Here we have 17 crystals that contain magnesium. Their band gaps were computed with HSE06@PBE, using GPAW 26.7.0. The crystal structures had been relaxed beforehand, using LDA. Unlike the other columns, the mean atomic mass needs no calculation, since the formula fixes it.

| crystal | mean atomic mass (u) | band gap (eV) |
|---|---|---|
| MgSn2I3Br3 (P31m) | 98.02 | 2.22 |
| MgCdTe2 (P3m1) | 97.98 | 2.22 |
| Mg5CdTe6 (C2) | 83.29 | 0.97 |
| MgZn3Cd2Se6 (P31m) | 76.59 | 2.18 |
| MgPbS2 (R3m) | 73.91 | 1.78 |
| MgZn5Se6 (P3m1) | 68.75 | 2.62 |
| Lu2MgO4 (I4/mmm) | 62.61 | 5.20 |
| Mg3ZnSe4 (P4/mmm) | 56.77 | 1.16 |
| Mg8Te2Se3S3 (P3m1) | 48.92 | 2.28 |
| MgZn2O3 (P3m1) | 33.84 | 3.16 |
| Mg3Zn5O8 (Amm2) | 32.99 | 3.34 |
| MgZnF4 (Cmmm) | 27.61 | 7.72 |
| Mg2SO (I-42d) | 24.17 | 2.30 |
| Mg5ZnO6 (P-3m1) | 23.57 | 5.68 |
| MgF2 (rutile) | 20.77 | 9.68 |
| MgO (Pm-3n) | 20.15 | 4.58 |
| CaMg3O8 (R-3) | 20.08 | 5.66 |

As a rule, crystals with a larger band gap here have a lower mean atomic mass, though not every pair follows it. Look at Lu2MgO4 and Mg2SO to see that the rule is not strict: Lu2MgO4 has a larger band gap (5.20 eV against 2.30 eV), but a higher mean atomic mass (62.61 u against 24.17 u). Among the crystals that contain cadmium, 3 in number, the mean band gap is 1.79 eV. For the other crystals it is 4.10 eV.